Here are 9 films with (11-20) faces with their surface energy and mean nearest-neighbour distance. None of these numbers were measured. They come from PET-OMAD-S calculations run in UPET 0.3.1.

| crystal | crystal structure | film | surface energy (J/m²) | mean nearest-neighbour distance (Å) |
|---|---|---|---|---|
| ZnHgO2(11-20) | P3m1 | 5.1 Å | 0.46 | 1.91 |
| NbMoN2(11-20) | P-6m2 | 4.3 Å | 2.51 | 2.06 |
| Sc3InN4(11-20) | R-3m | 6.5 Å | 2.34 | 2.08 |
| Hf2SN2(11-20) | P6_3/mmc | 7.2 Å | 1.66 | 2.16 |
| Zn2Cd3Se2S3(11-20) | R3m | 8.1 Å | 0.39 | 2.38 |
| YTeF(11-20) | R-3m | 8.2 Å | 0.45 | 2.55 |
| InAs(11-20) | wurtzite | 6.4 Å | 0.50 | 2.62 |
| BaSi2(11-20) | CdI2 type | 4.1 Å | 0.67 | 2.71 |
| Sn2TeSe(11-20) | R-3m | 6.6 Å | 0.54 | 2.90 |

Does the surface energy follow the mean nearest-neighbour distance here? Not in any clear way. The mean nearest-neighbour distance ranges from 1.91 Å for ZnHgO2(11-20) up to 2.90 Å for Sn2TeSe(11-20).